Point defects in crystals that contain silicon: computed distance to the site's neighbours and change in volume per atom

For 18 point defects in crystals that contain silicon, the distance to the site's neighbours and change in volume per atom were calculated with PBEsol using the unnamed plane-wave code, and the results are collected in the following table.

```
crystal	crystal structure	defect	mean distance to neighbours (Å)	change in volume (%)
WSi2	P6_222	16.7% Sn	2.718	7.751
Si	Ia-3	6.25% Bi	2.731	4.735
Si3GeC	Cm	S-doped, cell of 30 atoms	2.419	3.776
ZrSiO4	I4_1/a	Sb-doped, cell of 48 atoms	1.966	2.903
SiGe3	P3m1	Sb-doped, cell of 48 atoms	2.627	1.425
Na2La2Si3O10	I4/mmm	10% F	1.788	1.336
Si5Ge7	C2	20% Ga	2.416	1.323
Sr3SiO	Imma	Sn-doped, cell of 40 atoms	3.583	0.780
Si3Ge5Sn2	Imm2	Al-doped, cell of 30 atoms	2.464	0.717
TiSiGe	Fdd2	Zn-doped, cell of 36 atoms	2.722	0.592
Si3Ge3N8	P-6	16.7% Al	1.844	0.328
CoPtSi2	Pmn2_1	Ga-doped, cell of 32 atoms	2.571	0.055
Ni4Si3Ge	Pm	Co-doped, cell of 32 atoms	2.462	-0.141
ThPd2Si2	I4/mmm	Li-doped, cell of 25 atoms	2.490	-0.199
ZrSiC2	P3m1	N-doped, cell of 48 atoms	1.995	-0.386
W2MoSi6	C222	V-doped, cell of 36 atoms	2.573	-0.492
Y5Si3	P6_3/mcm	Zr-doped, cell of 32 atoms	2.955	-1.319
ZnCu2SiTe4	I-42m	S-doped, cell of 32 atoms	2.301	-2.300
```

Within this set, the change in volume per atom and the distance to the site's neighbours do not follow each other in any clear way. The change in volume per atom spans from −2.300 % for S-doped ZnCu2SiTe4 up to 7.751 % for WSi2 with 16.7% Sn.